Calculated mean nearest-neighbour distance and density of crystals that contain iridium

The table lists mean nearest-neighbour distance and density for 9 crystals that contain iridium, calculated with r2SCAN in VASP 6.6.1. The mean atomic mass is not a calculated result. It follows from the formula.

| crystal | structure | mean nearest-neighbour distance (Å) | density (g/cm³) | mean atomic mass (u) |
|---|---|---|---|---|
| NiIrRu2Si8 | P2/m | 2.37 | 6.47 | 56.48 |
| IrSbS | P2_13 | 2.48 | 10.26 | 115.35 |
| CoCu4IrWMo | Amm2 | 2.49 | 12.61 | 98.14 |
| Al6CoPtIr4 | P4/mmm | 2.57 | 12.34 | 98.73 |
| Al6Cu5Ir | Pmmm | 2.55 | 7.16 | 55.99 |
| NiIr2 | Immm | 2.61 | 18.71 | 147.71 |
| PdPt2IrSi4 | Pm | 2.41 | 11.25 | 100.14 |
| IrRu3 | Pmm2 | 2.66 | 14.98 | 123.86 |
| TiIrRu2 | P4/mmm | 2.71 | 12.76 | 110.56 |

Mean nearest-neighbour distance ranges from 2.37 Å for NiIrRu2Si8 to 2.71 Å for TiIrRu2. Crystals with a larger mean nearest-neighbour distance mostly have a higher density as well. Compare Al6Cu5Ir with PdPt2IrSi4. With 2.55 Å, Al6Cu5Ir has the larger mean nearest-neighbour distance (against 2.41 Å), yet its density of 7.16 g/cm³ is lower than the 11.25 g/cm³ of PdPt2IrSi4.